For this table we took 6 crystals of space group R3m that contain platinum and ran PBEsol calculations in Quantum ESPRESSO to get their net spin moment per atom, lattice parameter a, density and degree of spin polarisation near the Fermi level.

| crystal | net moment per atom (μB) | a (Å) | density (g/cm³) | degree of spin polarisation (%) |
|---|---|---|---|---|
| CoNiPt2 | 0.78 | 2.660 | 16.2 | 57.2 |
| CoCuPt2 | 0.56 | 2.674 | 16.1 | 50.2 |
| AlCoPt2 | 0.35 | 2.740 | 14.5 | 35.5 |
| NiCu2Pt | 0.11 | 2.618 | 12.9 | 50.0 |
| CoCu2Pt | 0.47 | 2.616 | 12.9 | 58.1 |
| Co2Ni2Pt | 1.01 | 2.562 | 12.3 | 72.9 |

We saw net spin moment per atom follow degree of spin polarisation near the Fermi level in the main, so that a higher degree of spin polarisation near the Fermi level usually went with a larger net spin moment per atom. Take NiCu2Pt and AlCoPt2. NiCu2Pt had a higher degree of spin polarisation near the Fermi level (50.0 % vs. 35.5 %) but a smaller net spin moment per atom (0.11 μB vs. 0.35 μB), which went against the trend. When we split the table, the 3 crystals that contain copper averaged a net spin moment per atom of 0.38 μB and the rest one of 0.71 μB. Of all the crystals, Co2Ni2Pt had the largest net spin moment per atom, 1.01 μB, and NiCu2Pt had the smallest net spin moment per atom, 0.11 μB.